I ran 18 films with (010) faces through UPET at the PET-MAD-S 1.6 level. The table gives their mean nearest-neighbour distance and surface energy.

```
crystal	crystal structure	film	mean nearest-neighbour distance (Å)	surface energy (J/m²)
SiO2(010)	Cc	13.1 Å	1.5835	1.95
ZrHfN(010)	Cmmm	7.7 Å	2.2237	2.35
Nb3CN2(010)	Amm2	13.7 Å	2.0652	3.02
PtIrGe2(010)	Pmc2_1	6.3 Å	2.3856	1.76
Al2B3P5(010)	Cm	6.8 Å	2.0164	1.14
OsP2(010)	Pnnm	8.8 Å	2.2565	2.20
BaCl2(010)	Pnma	9.4 Å	3.0436	0.32
Cd2Pb3Se5(010)	C2/m	9.0 Å	2.8317	0.26
YPt(010)	Pnma	4.5 Å	2.7624	1.40
Ba2Ge(010)	Pnma	5.5 Å	3.2478	0.33
PbCl2(010)	Pnma	4.5 Å	2.7647	0.11
Al2CdSnSb4(010)	Cm	6.7 Å	2.6847	0.55
YTlBr4(010)	Cmmm	15.7 Å	2.8707	0.04
TiTa3(010)	Cmmm	9.3 Å	2.7391	2.40
Ge2SnTe2Se(010)	P3m1	8.5 Å	2.7467	0.29
GaNiPdAs(010)	Pmn2_1	5.6 Å	2.3965	1.25
WSiGe(010)	Pmmn	8.1 Å	2.5673	1.65
WMo(010)	Cmmm	6.7 Å	2.6767	3.27
```

If you sort by surface energy, the mean nearest-neighbour distance mostly drops as you go. A higher surface energy tends to mean a smaller mean nearest-neighbour distance. It doesn't hold for every pair. TiTa3(010) has a surface energy of 2.40 J/m² and Al2B3P5(010) one of 1.14 J/m². Still, the mean nearest-neighbour distance of TiTa3(010) (2.7391 Å) is larger than that of Al2B3P5(010) (2.0164 Å). The largest mean nearest-neighbour distance in the table belongs to Ba2Ge(010) (3.2478 Å). The smallest belongs to SiO2(010) (1.5835 Å).